Below are the Debye temperature, Poisson's ratio and formation energy of 10 crystals of three elements. We calculated them with PBE, using the unnamed plane-wave code.

| crystal | structure | elastic Debye temperature (K) | Poisson's ratio | formation energy (eV/atom) |
|---|---|---|---|---|
| ZrPtSi | half-Heusler | 327 | 0.322 | -1.0310 |
| GaInO3 | R-3 | 473 | 0.324 | -1.6401 |
| NaNbO3 | R-3 | 426 | 0.288 | -2.5189 |
| BaNbO3 | cubic perovskite | 505 | 0.277 | -2.8418 |
| GaIn2N3 | Cm | 430 | 0.291 | -0.0250 |
| ZrAs2S6 | P4_2/m | 169 | 0.287 | -0.4616 |
| Sc4S3O3 | R32 | 494 | 0.320 | -2.5119 |
| GaInAs2 | P-4m2 | 270 | 0.258 | -0.2755 |
| Ga4Bi3Sb | I4mm | 135 | 0.347 | 0.0411 |
| SrRuO3 | cubic perovskite | 517 | 0.285 | -1.7497 |

The highest formation energy belongs to Ga4Bi3Sb, with 0.0411 eV/atom. The lowest formation energy belongs to BaNbO3, with -2.8418 eV/atom. On the whole, a crystal with a higher formation energy has a lower Debye temperature. This is a tendency, not a law.

GaInO3 is an exception. Its formation energy is higher than that of NaNbO3 (-1.6401 eV/atom against -2.5189 eV/atom). Yet its Debye temperature is higher: 473 K against 426 K. Split the table in two. The 5 crystals that contain oxygen have a mean formation energy of -2.2525 eV/atom. The others have a mean of -0.3504 eV/atom.